### Results for films that contain silicon: minimum direct gap, electron affinity and ionisation energy

Listed are 10 films that contain silicon with their minimum direct gap, electron affinity and ionisation energy, each calculated with optB88-vdW in SIESTA 5.4.2. The crystal structures had been relaxed beforehand with PBE.

```
crystal	crystal structure	film	minimum direct gap (eV)	electron affinity (eV)	ionisation energy (eV)
ZrSiC2(11-20)	P6_3mc	6.6 Å	1.0	2.723	3.43
TiPtSi(110)	half-Heusler	10.4 Å	0.2	3.894	4.06
SiGe5(010)	Imm2	12.1 Å, H-capped	1.0	3.880	4.56
Si5Ge(11-20)	P3m1	3.9 Å, H-capped	2.2	3.072	5.29
SiC(110)	zinc blende	4.6 Å, H-capped	3.1	2.595	5.49
MgSiN2(010)	Pna2_1	6.5 Å	3.1	2.789	5.50
ZnSiN2(11-20)	R3m	4.6 Å	1.4	4.695	5.71
Si2CN4(100)	Aea2	5.5 Å	3.6	3.031	6.56
SiGeO4(110)	C222_1	15.2 Å	4.0	4.372	8.40
SiO2(0001)	P3_121	7.4 Å	3.6	5.093	8.68
```

As a tendency, crystals whose ionisation energy is higher also have a larger minimum direct gap. A counterexample is ZnSiN2(11-20), whose ionisation energy of 5.71 eV is higher than the 5.49 eV of SiC(110), while its minimum direct gap, 1.4 eV, is smaller than the 3.1 eV found for SiC(110). The minimum direct gap ranges from 0.2 eV for TiPtSi(110) to 4.0 eV for SiGeO4(110).